The density, effective electron mass, band gap and volume per atom given below for 8 crystals that contain oxygen come from calculations with rev-vdW-DF2 in CP2K.

```
crystal,density (g/cm³),electron mass (mₑ),band gap (eV),volume per atom (Å³)
Si3GeO8 (Cmmm),4.7,0.393,3.5,8.409
AlGaO3 (R3c),5.1,0.321,3.5,9.335
Zr3SnO8 (Amm2),6.2,0.633,2.7,11.592
Cd4SiGeO8 (P2/m),6.9,0.149,0.6,11.595
SrSnO3 (Imma),6.1,0.336,1.4,13.926
SnPbO3 (cubic perovskite),8.7,0.200,0.6,14.229
PbSeO3 (P2_1/m),6.7,0.473,2.8,16.515
Ca4P2O (I4/mmm),2.6,0.270,1.2,21.670
```

- The band gap and the effective electron mass broadly rise together: a larger band gap usually comes with a larger effective electron mass.
- AlGaO3 and Zr3SnO8 go against this tendency: with a band gap of 3.5 eV, AlGaO3 exceeds Zr3SnO8 (2.7 eV) in this respect, yet its effective electron mass, 0.321 mₑ, is smaller than that of Zr3SnO8, 0.633 mₑ.
- Zr3SnO8 stands out with the largest effective electron mass, 0.633 mₑ, whereas the smallest value, 0.149 mₑ, is found for Cd4SiGeO8.